# Effective electron mass, effective hole mass and band gap for crystals of space group P-4m2: calculated values

Here we have 7 crystals of space group P-4m2. Their effective electron mass, effective hole mass and band gap were computed with PBE, using CP2K. The crystal structures had been relaxed beforehand, using PBEsol. Unlike the other columns, the mean atomic mass needs no calculation, since the formula fixes it.

| crystal | mean atomic mass (u) | electron mass (mₑ) | hole mass (mₑ) | band gap (eV) |
|---|---|---|---|---|
| Li4Ti2SiGeO10 | 21.34 | 2.354 | 1.5 | 3.5 |
| Zr3GeO8 | 39.52 | 0.352 | 1.2 | 1.1 |
| Zr2HfSnO8 | 50.64 | 0.447 | 1.4 | 2.5 |
| CsTiCuN2 | 54.47 | 0.650 | 0.8 | 0.8 |
| NbBiO4 | 60.98 | 0.696 | 0.7 | 0.5 |
| Ga3InTl2P6 | 76.55 | 0.038 | 0.1 | 0.4 |
| ZrTiNi2Sn2 | 82.32 | 0.643 | 0.8 | 0.5 |

At one end of the band gap range we find Li4Ti2SiGeO10 with 3.5 eV, and at the other end Ga3InTl2P6 with 0.4 eV. If you compare crystals two at a time, the one with the larger band gap mostly also has the larger effective hole mass. If we split the table, the 4 crystals that contain oxygen average 1.9 eV in band gap, the remaining ones 0.6 eV. These calculations say nothing about whether every crystal here can actually be made. Some are known only on paper.